I have now computed effective electron mass, formation energy and effective hole mass for 7 crystals of space group R3m with vdW-DF-cx, running SIESTA, and the results are collected in the following table.

\begin{tabular}{lrrr}
\hline
crystal & electron mass (mₑ) & formation energy (eV/atom) & hole mass (mₑ) \\
\hline
Mg2Cd3Te4Se & 0.1 & -0.546 & 0.27 \\
GaInS2 & 0.2 & -0.684 & 0.28 \\
Mg2Zn5O7 & 0.2 & -2.023 & 0.81 \\
Ca2Zn5O7 & 0.2 & -2.032 & 0.96 \\
Be3CdTe2S2 & 0.3 & -0.518 & 0.36 \\
Al2AsP & 0.3 & -0.547 & 0.31 \\
ScSbO3 & 0.5 & -2.516 & 1.67 \\
\hline
\end{tabular}

Broadly, a crystal with a larger effective hole mass has a lower formation energy in these results. The trend fails for Be3CdTe2S2 and GaInS2. Be3CdTe2S2 leads in effective hole mass, 0.36 mₑ to 0.28 mₑ, and yet its formation energy of −0.518 eV/atom is higher than the −0.684 eV/atom of GaInS2. I find the highest formation energy for Be3CdTe2S2, at −0.518 eV/atom, and the lowest formation energy for ScSbO3, at −2.516 eV/atom.